### Calculated values of maximum gap near the Fermi level, defect formation energy and maximum atomic spin moment: point defects in crystals that contain phosphorus

Calculated maximum gap near the Fermi level, defect formation energy and maximum atomic spin moment are given below for 6 point defects in crystals that contain phosphorus. All values were obtained with PBEsol using the unnamed code.

| crystal | crystal structure | defect | max. gap near the Fermi level (eV) | defect formation energy (eV) | max. spin moment of an atom (μB) |
|---|---|---|---|---|---|
| AlPO4 | I-4 | Al-on-P antisite, −1.5% biaxial strain in the (001) plane, cell of 48 atoms | 5.174 | 4.956 | 0.37 |
| Li2PNO2 | Cmc2_1 | N interstitial, cell of 49 atoms | 3.554 | 4.108 | 0.19 |
| PH4F | P6_3mc | F vacancy, cell of 35 atoms | 2.647 | 5.457 | 0.35 |
| AlGaInP3 | C2 | In vacancy (site 2 of 2), cell of 35 atoms | 1.317 | 3.222 | 0.17 |
| CaFeP2O7 | P-1 | O vacancy (site 7 of 7), cell of 43 atoms | 0.413 | 4.538 | 3.40 |
| HgP4 | P2_1/c | P-on-Hg antisite, cell of 40 atoms | 0.329 | 1.633 | 0.15 |

Crystals with a higher defect formation energy generally have a larger maximum atomic spin moment as well, though not without exception. Compare the F vacancy in PH4F and the O vacancy in CaFeP2O7: the defect formation energy is higher for the F vacancy in PH4F (5.457 eV as opposed to 4.538 eV), yet the maximum atomic spin moment of the F vacancy in PH4F is smaller, at 0.35 μB against 3.40 μB. In terms of defect formation energy, the F vacancy in PH4F comes top with 5.457 eV and the P-on-Hg antisite in HgP4 bottom with 1.633 eV.

These are neutral defects, with energies calculated for atoms exchanged with the pure elements.